This table holds calculated values, not measured ones: the distance to the site's neighbours and maximum gap near the Fermi level of 10 point defects in crystals that contain hafnium, obtained with PBEsol in GPAW.

\begin{tabular}{lrrrr}
\hline
crystal & crystal structure & defect & mean distance to neighbours (Å) & max. gap near the Fermi level (eV) \\
\hline
HfSi4GeN8 & F-43m & 12.5\% O & 2.03 & 1.935 \\
Sr2HfTiO6 & I4/m & 16.7\% N & 2.06 & 1.631 \\
HfSeS & – & Sb-doped, sheet, cell of 36 atoms & 2.92 & 0.417 \\
HfTi3O8 & Cmmm & 12.5\% N & 2.04 & 1.508 \\
Hf3Se2S4 & – & 25\% Br, sheet & 2.78 & 0.738 \\
HfS2 & – & Cl-doped, sheet, cell of 36 atoms & 2.67 & 1.129 \\
HfSiC2 & P3m1 & Sb-doped, cell of 32 atoms & 2.14 & 0.797 \\
Li2HfPbSe4 & Pmm2 & Sb-doped, cell of 32 atoms & 2.72 & 0.465 \\
HfSe2 & – & 4.17\% Br, sheet & 2.81 & 0.463 \\
HfO2 & P4\_2/nmc & 25\% Si, +3\% biaxial strain in the (001) plane & 1.70 & 3.799 \\
\hline
\end{tabular}

Crystals with a larger distance to the site's neighbours mostly have a smaller maximum gap near the Fermi level. Compare Sr2HfTiO6 with 16.7% N with HfTi3O8 with 12.5% N. Although Sr2HfTiO6 with 16.7% N has the larger distance to the site's neighbours, 2.06 Å against 2.04 Å, its maximum gap near the Fermi level of 1.631 eV is larger than that of HfTi3O8 with 12.5% N, 1.508 eV. Of all the crystals here, HfO2 with 25% Si has the largest maximum gap near the Fermi level (3.799 eV), while Sb-doped HfSeS has the smallest (0.417 eV). The mean maximum gap near the Fermi level is 2.313 eV for the 3 crystals that contain oxygen and 0.849 eV for all other crystals here.